## Worked example: elastic constant C44 and bulk modulus of elemental crystals

Here the elastic constant C44 and bulk modulus of 8 elemental crystals are shown. Each value was calculated in GPAW, with PBE as the method.

```
crystal,C44 (GPa),bulk modulus (GPa)
Sr (fcc),10.84,12.2
Cu (hcp),41.17,137.2
Se (P3_121),13.84,10.7
Si (P6_3/mmc),48.37,88.7
Mg (fcc),23.81,35.8
Sc (fcc),31.44,51.5
Pd (hcp),26.01,168.1
Pb (diamond),12.86,25.9
```

When the crystals are compared in pairs, the one with the higher elastic constant C44 usually also has the higher bulk modulus. An exception to this tendency is formed by Si and Pd. The elastic constant C44 of Si is higher (48.37 GPa against 26.01 GPa), yet its bulk modulus (88.7 GPa) is lower than that of Pd (168.1 GPa). The bulk modulus ranges from 10.7 GPa for Se to 168.1 GPa for Pd.